Calculations with PET-MAD-S 1.6, performed in UPET, provide the mean nearest-neighbour distance, shear modulus and Poisson's ratio of 12 crystals that contain zirconium, which are shown in the table.

\begin{tabular}{lrrrr}
\hline
crystal & structure & mean nearest-neighbour distance (Å) & shear modulus (GPa) & Poisson's ratio \\
\hline
ZrHfMo2N4 & P-6m2 & 2.204 & 150.99 & 0.223 \\
ZrTa4C5 & C2/m & 2.234 & 148.44 & 0.251 \\
Zr3CN2 & P-3m1 & 2.296 & 148.35 & 0.220 \\
ZrHf5CN5 & Cm & 2.258 & 143.07 & 0.235 \\
Zr5HfCN5 & Cm & 2.283 & 141.89 & 0.224 \\
Zr2Hf2CN2 & I-4m2 & 2.254 & 138.12 & 0.198 \\
Zr2MoCN2 & P3m1 & 2.212 & 121.13 & 0.288 \\
ZrInN2 & P4/mmm & 2.303 & 114.89 & 0.266 \\
Zr3NbSi2Ge2 & Pm & 2.606 & 81.76 & 0.242 \\
Zr2SeS & Imm2 & 2.691 & 80.84 & 0.228 \\
ZrTiPd2Sn2 & P-4m2 & 2.707 & 54.76 & 0.300 \\
MgZr2Hf & Pmm2 & 3.138 & 28.89 & 0.319 \\
\hline
\end{tabular}

Crystals with a higher shear modulus tend to have a smaller mean nearest-neighbour distance, although the relation is not strict. Not every pair follows this rule. With 148.35 GPa against 121.13 GPa, Zr3CN2 has a higher shear modulus than Zr2MoCN2, but its mean nearest-neighbour distance is larger: 2.296 Å compared with 2.212 Å. Among the crystals in the table, MgZr2Hf has the largest mean nearest-neighbour distance, at 3.138 Å, and ZrHfMo2N4 the smallest, at 2.204 Å.

Whether all of these crystals can be prepared is not something calculations of this kind can show. Some of them have so far been described only in theory.